This exercise uses 19 films with (010) faces. Their electron affinity, ionisation energy and minimum direct gap come from calculations with PBE in GPAW 26.7.0.

| crystal | crystal structure | film | electron affinity (eV) | ionisation energy (eV) | minimum direct gap (eV) |
|---|---|---|---|---|---|
| MgSiN2(010) | Pna2_1 | 6.5 Å | 2.8 | 5.400 | 2.98 |
| NbBiO4(010) | P2/c | 5.7 Å | 4.4 | 7.145 | 2.89 |
| ZrHf3O8(010) | Cmmm | 10.4 Å | 4.2 | 6.942 | 2.84 |
| CaV2O6(010) | C2/m | 5.5 Å | 4.7 | 7.450 | 2.78 |
| Cd4Se3S(010) | Cm | 4.3 Å | 3.8 | 5.962 | 2.16 |
| MgZnO2(010) | Cm | 8.3 Å | 3.7 | 5.731 | 2.08 |
| Ga3In2P5(010) | Cm | 4.0 Å | 3.5 | 5.441 | 2.07 |
| Ag2S(010) | Cmcm | 7.4 Å | 3.8 | 5.635 | 1.89 |
| BaAg2SnSe4(010) | I222 | 3.9 Å | 3.9 | 5.663 | 1.86 |
| Ga2S3(010) | Cc | 9.8 Å | 4.4 | 6.240 | 1.83 |
| Na2S(010) | Pnma | 6.5 Å | 2.3 | 4.122 | 1.81 |
| AlGa2N3(010) | Imm2 | 4.8 Å | 4.1 | 5.352 | 1.75 |
| SiGe(010) | Imm2 | 5.9 Å, H-capped | 3.2 | 4.758 | 1.57 |
| Ga3InAs4(010) | Cm | 10.4 Å | 4.1 | 5.043 | 0.94 |
| In3AsP2(010) | Imm2 | 6.4 Å | 4.5 | 5.024 | 0.93 |
| GeSn(010) | P2_1/m | 8.8 Å, H-capped | 4.0 | 4.527 | 0.57 |
| ZrSiC2(010) | Pmc2_1 | 6.2 Å | 3.5 | 3.737 | 0.47 |
| Pb6SeS5(010) | C2/m | 19.2 Å | 4.1 | 4.334 | 0.24 |
| MgTiCu2O4(010) | C2/m | 4.6 Å | 4.3 | 4.424 | 0.16 |

CaV2O6(010) has the highest ionisation energy in the table, 7.450 eV. The lowest ionisation energy belongs to ZrSiC2(010), with 3.737 eV. Sort the crystals by ionisation energy. The minimum direct gap then mostly grows as well. So a higher ionisation energy tends to mean a larger minimum direct gap. Compare Ga2S3(010) and MgSiN2(010). The ionisation energy is higher for Ga2S3(010), 6.240 eV against 5.400 eV. Still, the minimum direct gap of Ga2S3(010) is smaller, 1.83 eV against 2.98 eV.